Computed formation energy, density and volume per atom for crystals of space group Amm2 that contain selenium

Using PBEsol in Quantum ESPRESSO, we calculated the formation energy, density and volume per atom of 19 crystals of space group Amm2 that contain selenium, and the results are collected in the table below. The figure for mean atomic mass is no product of the calculations: the formula fixes it.

```
crystal	formation energy (eV/atom)	mean atomic mass (u)	density (g/cm³)	volume per atom (Å³)
Hg8Te6SeS	-0.13	155.08	7.870	32.72
ZnHg3TeSe2S	-0.23	123.09	7.388	27.67
SrHf2PbSe6	-1.21	112.56	7.090	26.36
Cd2Hg2TeSeS2	-0.33	112.09	6.598	28.21
Cd2Pb2TeSeS2	-0.38	113.74	6.156	30.68
Na4Au2SeC	-0.08	72.11	5.933	20.18
ZnCdCu4Ge2Se8	-0.32	75.56	5.704	22.00
Zr2HfTiSe8	-1.15	86.71	5.618	25.63
ZnCd3TeSe2S	-0.48	90.03	5.496	27.20
Zn4Te2SeS	-0.52	78.47	5.385	24.20
Ta3VSe10	-0.27	98.82	5.266	31.16
Zn2Cd2TeSeS2	-0.56	78.28	5.241	24.80
RbNbSe3	-0.80	83.06	5.097	27.06
MgZnCd2Se4	-0.73	78.80	5.013	26.10
Cu2SeSO8	-0.85	30.51	4.418	11.47
Mg2Cd2TeSeS2	-0.85	68.02	4.210	26.83
NbSe2F	-1.09	67.46	4.206	26.64
Mn2SeSO8	-1.23	29.07	3.848	12.55
Mg4Te2SeS	-1.03	57.93	3.377	28.48
```

Hg8Te6SeS has the largest volume per atom in the table, 32.72 Å³, and Cu2SeSO8 the smallest volume per atom, 11.47 Å³. As a loose trend, the volume per atom is larger in those crystals whose mean atomic mass is higher. The trend is not without exceptions. The mean atomic mass of Zr2HfTiSe8 is higher than that of Mg4Te2SeS, 86.71 u compared with 57.93 u, but the volume per atom of Zr2HfTiSe8 is smaller: 25.63 Å³ against 28.48 Å³. A mean volume per atom of 29.53 Å³ for the 3 crystals that contain mercury compares with 24.46 Å³ for all the others. Whether all of these crystals can be made is a question that calculations of this sort leave open. Some have never existed outside a computer.